The density and bulk modulus of crystals of four elements

The table below holds the density and bulk modulus of 8 crystals of four elements, obtained from PBEsol calculations performed in the unnamed code.

| crystal | density (g/cm³) | bulk modulus (GPa) |
|---|---|---|
| AlGa2BP4 (Pm) | 3.51 | 96.1 |
| TiMo2SnS8 (C2/m) | 4.35 | 45.7 |
| ZnSnSbP (I2_12_12_1) | 5.30 | 57.5 |
| Al2InCu3O6 (C2/m) | 5.70 | 163.5 |
| Hf2Si2SeS (P4mm) | 8.56 | 129.2 |
| HfTiPb2N4 (Cm) | 8.71 | 81.9 |
| NbMnGaCo (F-43m) | 9.07 | 225.8 |
| TiCo3Rh3Mo (P4mm) | 10.49 | 271.8 |

Among these crystals, the bulk modulus of TiCo3Rh3Mo is highest, at 271.8 GPa. That of TiMo2SnS8 is lowest, at 45.7 GPa. Crystals with a higher bulk modulus tend to have a higher density as well. The trend does not hold for AlGa2BP4 and ZnSnSbP. Although the bulk modulus of AlGa2BP4 is higher (96.1 GPa versus 57.5 GPa), its density, 3.51 g/cm³, is lower than that of ZnSnSbP, 5.30 g/cm³.